This covers 12 films that contain tungsten. For each one the table gives mean nearest-neighbour distance and surface energy, calculated with PET-MAD-S 1.6 in UPET 0.3.1.

| crystal | crystal structure | film | mean nearest-neighbour distance (Å) | surface energy (J/m²) |
|---|---|---|---|---|
| TaWC(11-20) | P3m1 | 6.1 Å | 2.093 | 3.77 |
| ReW2(001) | Fmmm | 6.6 Å | 2.646 | 3.65 |
| ZrHf2WC4(010) | C2/m | 4.8 Å | 2.173 | 3.54 |
| W2Mo(100) | Cmmm | 9.0 Å | 2.664 | 3.36 |
| Nb2W3(010) | Fmmm | 9.1 Å | 2.706 | 2.96 |
| TaW(010) | Cmm2 | 4.6 Å | 2.645 | 2.96 |
| NbWMo2(010) | Cmm2 | 6.8 Å | 2.701 | 2.92 |
| AlW2N(10-10) | P6_3/mmc | 12.3 Å | 2.233 | 2.88 |
| IrW(001) | Pmma | 9.7 Å | 2.696 | 2.78 |
| TaWN2(010) | Pmc2_1 | 17.5 Å | 2.166 | 2.62 |
| AlCoW(0001) | P3_112 | 4.3 Å | 2.503 | 1.95 |
| WGe2(001) | I4/mmm | 8.2 Å | 2.630 | 1.34 |

The largest mean nearest-neighbour distance in the table belongs to Nb2W3(010) (2.706 Å). The smallest belongs to TaWC(11-20) (2.093 Å). There is no clear trend between surface energy and mean nearest-neighbour distance in these crystals.